Here you find calculated minimum direct gaps for 10 crystals that contain nitrogen. The method is PBE0@PBE, and the program is GPAW 26.7.0. We did not relax the structures with the same method. The relaxation was done before, with PBE. No calculation is needed for the mean atomic mass. The formula gives it.

| crystal | mean atomic mass (u) | minimum direct gap (eV) |
|---|---|---|
| GaInN2 (P3m1) | 53 | 1.65 |
| Y2GaInN4 (P-42m) | 52 | 2.22 |
| YGaN2 (P3m1) | 47 | 2.76 |
| InAlN2 (Pmc2_1) | 42 | 2.99 |
| MgGe2PbN4 (Cm) | 54 | 3.14 |
| LuYGaN3 (Imm2) | 63 | 3.15 |
| SnPN3 (Amm2) | 38 | 3.45 |
| Ge3N4 (I-43d) | 39 | 3.75 |
| AlBN2 (P-6m2) | 16 | 5.08 |
| AlGaB2N4 (P3m1) | 22 | 5.79 |

The minimum direct gap spans from 1.65 eV for GaInN2 to 5.79 eV for AlGaB2N4. As a rule, a larger minimum direct gap comes with a lower mean atomic mass. There may be exceptions.

Compare LuYGaN3 (minimum direct gap 3.15 eV, mean atomic mass 63 u) with Y2GaInN4 (minimum direct gap 2.22 eV, mean atomic mass 52 u). LuYGaN3 has the larger minimum direct gap, yet the higher mean atomic mass. Likewise, MgGe2PbN4 does not follow the trend when set against YGaN2. Its minimum direct gap is larger (3.14 eV versus 2.76 eV). But its mean atomic mass is higher (54 u versus 47 u).